Mean nearest-neighbour distance, maximum atomic spin moment and density of states near the Fermi level of films with (100) faces

The table below lists mean nearest-neighbour distance, maximum atomic spin moment and density of states near the Fermi level for 6 films with (100) faces, calculated with LDA in VASP.

```
crystal	crystal structure	film	mean nearest-neighbour distance (Å)	max. spin moment of an atom (μB)	DOS within 0.2 eV of the Fermi level (states/eV per atom)
Ni5Pd2(100)	C2/m	8.3 Å	2.4015	0.7	1.80
Ce2SiGe(100)	Pmn2_1	3.9 Å	2.6819	0.9	4.01
Cr3Fe2(100)	C2/m	17.1 Å	2.2929	1.4	1.33
CoRh(100)	Pmmn	5.2 Å	2.3968	1.7	1.67
V5S2O8(100)	–	11 Å, S at the surface	1.8837	0.9	0.71
Fe2CoNi2Pt(100)	–	12 Å, Pt at the surface	2.3999	1.9	1.33
```

- The highest density of states near the Fermi level in the table belongs to Ce2SiGe(100) at 4.01 states/eV per atom, the lowest to V5S2O8(100) at 0.71 states/eV per atom.
- Mean nearest-neighbour distance generally follows density of states near the Fermi level: crystals whose density of states near the Fermi level is higher mostly have a larger mean nearest-neighbour distance.
- Compare CoRh(100) and Fe2CoNi2Pt(100): CoRh(100) has the higher density of states near the Fermi level (1.67 states/eV per atom, 1.33 states/eV per atom), yet its mean nearest-neighbour distance of 2.3968 Å is smaller than that of Fe2CoNi2Pt(100), 2.3999 Å.